Minimum direct gap, electron affinity and ionisation energy for sheets that contain selenium

This table holds minimum direct gap, electron affinity and ionisation energy of 9 sheets that contain selenium, all worked out by calculation in VASP with rVV10. The structures had been relaxed beforehand with PBE+D3(BJ).

| crystal | form | minimum direct gap (eV) | electron affinity (eV) | ionisation energy (eV) |
|---|---|---|---|---|
| GeSnSe4 | single layer | 0.3 | 5.65 | 5.798 |
| Sn3Se2S4 | 2 layers | 0.8 | 5.38 | 6.179 |
| Hf3SeS5 | 2 layers | 1.0 | 5.26 | 6.127 |
| Hf2SeS3 | single layer | 0.9 | 5.21 | 6.047 |
| HfSe2 | 2 layers | 1.4 | 5.12 | 5.517 |
| GaInSeS | single layer | 1.2 | 4.71 | 5.933 |
| ZnCd3Se4 | 2 layers | 1.3 | 4.68 | 5.942 |
| GaInSe2 | single layer | 1.7 | 4.40 | 6.028 |
| MoSe2 | 5 layers | 1.5 | 4.25 | 5.030 |

Crystals with a larger electron affinity mostly have a smaller minimum direct gap. Hf3SeS5 goes against this. Its electron affinity is larger than that of Hf2SeS3 (5.26 eV against 5.21 eV), yet its minimum direct gap is larger (1.0 eV against 0.9 eV). Of the crystals listed, GaInSe2 has the largest minimum direct gap (1.7 eV). The smallest belongs to GeSnSe4 (0.3 eV).